### Calculated minimum direct gaps of crystals of four elements

The values in this table come from PBEsol+D3(BJ) calculations in GPAW 26.7.0 and cover the minimum direct gaps of 13 crystals of four elements. Before these calculations, we relax all crystal structures with r2SCAN. We take the mean atomic mass from the formula, not from the calculations.

| crystal | minimum direct gap (eV) | mean atomic mass (u) |
|---|---|---|
| CsSnBrCl2 (P4/mmm) | 0.4 | 80.5 |
| MgZn2CdO4 (P3m1) | 0.5 | 41.4 |
| SnSbPS6 (R3) | 0.6 | 51.5 |
| SnAsPS6 (R3) | 0.7 | 46.3 |
| InSnPS6 (R3) | 0.8 | 50.8 |
| CaZn2CdO4 (P3m1) | 0.8 | 43.4 |
| SnBiPS6 (R3) | 0.9 | 61.2 |
| Al3Ga3In2N8 (Pm) | 1.1 | 39.5 |
| Al2Ga6AsP7 (P3m1) | 1.3 | 47.8 |
| AlGa2As2P (Imm2) | 1.3 | 57.9 |
| CsHgAs3O6 (R3) | 1.9 | 59.5 |
| CsCdAs3O6 (R3) | 2.7 | 51.5 |
| BaGaBO4 (Pnma) | 3.7 | 40.3 |

We find no clear link between the minimum direct gap and the mean atomic mass in this set. In the series SnAsPS6 0.7 eV, SnSbPS6 0.6 eV, SnBiPS6 0.9 eV, one element moves down its group, and the minimum direct gap rises at some steps and falls at others.